We calculated the change in volume per atom and distance to the site's neighbours of 19 rhodium-doped crystals with PET-OMat-S, using UPET. The results are listed below.

```
crystal	crystal structure	defect	change in volume (%)	mean distance to neighbours (Å)
PbTe	rock salt	Rh-doped, cell of 32 atoms	-2.35	2.8036
SrTiO3	I4/mcm	Rh-doped, cell of 40 atoms	-1.11	2.7724
Ru	fcc	Rh-doped, cell of 27 atoms	0.03	2.7079
Al2Ru	Fddd	Rh-doped, cell of 24 atoms	0.11	2.6767
Cu3Pt	Cu3Au type	Rh-doped, cell of 32 atoms	0.67	2.6545
TiCo	CsCl type	Rh-doped, cell of 32 atoms	1.02	2.6410
YNi2	cubic Laves	Rh-doped, cell of 24 atoms	0.99	2.5963
GaFe2AgTe4	I-42m	Rh-doped, cell of 32 atoms	-1.15	2.5943
Cu	fcc	Rh-doped, cell of 27 atoms	1.06	2.5846
GaSb	zinc blende	Rh-doped, cell of 32 atoms	-0.79	2.5666
Al4CoNi3	P4/mmm	Rh-doped, cell of 32 atoms	1.15	2.5366
Ni	fcc	Rh-doped, cell of 27 atoms	1.45	2.5117
HfO2	P2_1/c	Rh-doped, cell of 24 atoms	-0.44	2.1746
BiFeO3	R3c	Rh-doped, cell of 40 atoms	-1.95	2.1403
TiO2	I4_1/amd	Rh-doped, cell of 30 atoms	0.54	1.9997
VO2	P4_2/mnm	Rh-doped, cell of 24 atoms	0.45	1.9971
LiNbO3	R3c	Rh-doped, cell of 40 atoms	-1.20	1.9877
Na2PdC2	P-3m1	Rh-doped, cell of 30 atoms	-0.22	1.9840
WO3	P4/nmm	Rh-doped, cell of 32 atoms	-0.52	1.9146
```

The change in volume per atom does not follow the distance to the site's neighbours in any clear way here. Rh-doped Ni has the largest change in volume per atom in the table, 1.45 %, and Rh-doped PbTe has the smallest change in volume per atom, −2.35 %.